## Table of bulk modulus and transverse speed of sound for crystals of space group Pnma that contain oxygen

Listed below are 12 crystals of space group Pnma that contain oxygen with their bulk modulus and transverse speed of sound, all calculated with SevenNet-0 using SevenNet.

| crystal | bulk modulus (GPa) | transverse speed of sound (km/s) |
|---|---|---|
| LiHgPO4 | 65.5 | 1.5 |
| NaFeAsO4 | 66.8 | 2.5 |
| In2SiO5 | 119.5 | 2.9 |
| LiZnPO4 | 93.7 | 3.0 |
| Ga2SiO5 | 129.2 | 3.7 |
| LiScO2 | 87.7 | 3.7 |
| GaHO2 | 139.2 | 3.8 |
| CrHO2 | 147.0 | 3.9 |
| ScHO2 | 95.1 | 4.1 |
| MgGeO3 | 185.7 | 4.5 |
| ZnSiO3 | 225.0 | 4.7 |
| AlHO2 | 156.7 | 5.8 |

Most crystals with a higher bulk modulus also show a higher transverse speed of sound. In2SiO5 has a higher bulk modulus than LiScO2, 119.5 GPa against 87.7 GPa. Its transverse speed of sound is nevertheless lower, 2.9 km/s against 3.7 km/s. The tendency likewise fails for Ga2SiO5 and ScHO2. With 129.2 GPa, Ga2SiO5 exceeds ScHO2 (95.1 GPa) in bulk modulus, yet the transverse speed of sound of Ga2SiO5 (3.7 km/s) is lower than that of ScHO2 (4.1 km/s). The highest transverse speed of sound in the table belongs to AlHO2, at 5.8 km/s, and the lowest to LiHgPO4, at 1.5 km/s. Crystals that contain lithium, 3 in number, have a mean transverse speed of sound of 2.7 km/s, while the rest average 4.0 km/s.